This table holds calculated elastic constant C11 and elastic constant C12 for 12 crystals of four elements. The method was PET-OMAD-S, run in UPET 0.3.1. Mean atomic mass depends only on the formula. It is not a result of the calculations.

```
crystal,structure,C11 (GPa),C12 (GPa),mean atomic mass (u)
Cs2NaInI6,P4/mmm,30.90,6,116.50
K4ZnAsP,R3m,29.44,10,46.81
LiIn3As2Se2,P-4m2,78.06,20,82.40
GaIn2SbAs2,P3m1,80.76,32,95.16
ZnInAsTe,R3m,88.14,34,95.68
In4SbAs2P,R3m,86.88,35,95.23
Li2ZrMoO6,R3,178.26,46,29.70
GaB2SbP2,P3m1,192.87,61,45.84
CsTi2PC,P4mm,96.89,64,54.33
CaMg2AsN,P4/mmm,160.96,65,35.52
Ta2NbCN2,P3m1,510.54,165,82.47
ZrCu2WO6,R-3,353.14,176,49.81
```

The elastic constant C12 is highest for ZrCu2WO6 and lowest for Cs2NaInI6. The values are 176 GPa and 6 GPa. The elastic constant C11 tends to follow the elastic constant C12. It is mostly higher where the elastic constant C12 is higher. CsTi2PC is an exception. Its elastic constant C12 is higher than that of Li2ZrMoO6, 64 GPa against 46 GPa. Yet its elastic constant C11 is lower, 96.89 GPa against 178.26 GPa. Another counterexample is CaMg2AsN compared with GaB2SbP2. CaMg2AsN has the higher elastic constant C12 (65 GPa vs. 61 GPa). Its elastic constant C11 is lower (160.96 GPa vs. 192.87 GPa). 5 crystals in the table contain indium. Their mean elastic constant C12 is 25 GPa. The others average 84 GPa.